Table of palladium-doped crystals with change in volume per atom, gap between filled and empty levels, substitution energy and distance to the site's neighbours

The table lists change in volume per atom, gap between filled and empty levels, substitution energy and distance to the site's neighbours for 7 palladium-doped crystals. We compute all values with r2SCAN in VASP 6.6.1.

| crystal | crystal structure | defect | change in volume (%) | gap between filled and empty levels (eV) | substitution energy (eV) | mean distance to neighbours (Å) |
|---|---|---|---|---|---|---|
| CdSe | wurtzite | Pd-doped, cell of 36 atoms | -1.0 | 0.000 | 2.4 | 2.5318 |
| SrTiO3 | cubic perovskite | Pd-doped, cell of 40 atoms | 0.1 | 1.336 | 9.1 | 1.9775 |
| Rb2PtCl4 | P4/mmm | Pd-doped, cell of 28 atoms | 0.1 | 1.736 | -0.3 | 2.3209 |
| TiO2 | Pbcn | Pd-doped, cell of 24 atoms | 0.4 | 1.514 | 8.9 | 1.9966 |
| Hf3N4 | I-43d | Pd-doped, cell of 28 atoms | 0.5 | 0.000 | 8.4 | 2.3872 |
| Ga2CuAgSe4 | I-4 | Pd-doped, cell of 32 atoms | 0.9 | 0.076 | 0.9 | 2.5113 |
| LiTaO3 | R3c | Pd-doped, cell of 40 atoms | 2.3 | 0.000 | 5.6 | 2.3399 |

We see a general tendency for a larger gap between filled and empty levels to go with a smaller distance to the site's neighbours. Pd-doped Rb2PtCl4 and Pd-doped SrTiO3 do not fit the tendency. With the larger gap between filled and empty levels (1.736 eV against 1.336 eV), Pd-doped Rb2PtCl4 still has the larger distance to the site's neighbours (2.3209 Å against 1.9775 Å). One more counterexample comes from Pd-doped Ga2CuAgSe4 and Pd-doped LiTaO3. For gap between filled and empty levels, we get 0.076 eV for Pd-doped Ga2CuAgSe4 and 0.000 eV for Pd-doped LiTaO3. For distance to the site's neighbours, we get 2.5113 Å for Pd-doped Ga2CuAgSe4 and 2.3399 Å for Pd-doped LiTaO3. So Pd-doped Ga2CuAgSe4 has the larger gap between filled and empty levels but the larger distance to the site's neighbours. Defect energies refer to neutral defects, with atoms exchanged with the pure elements.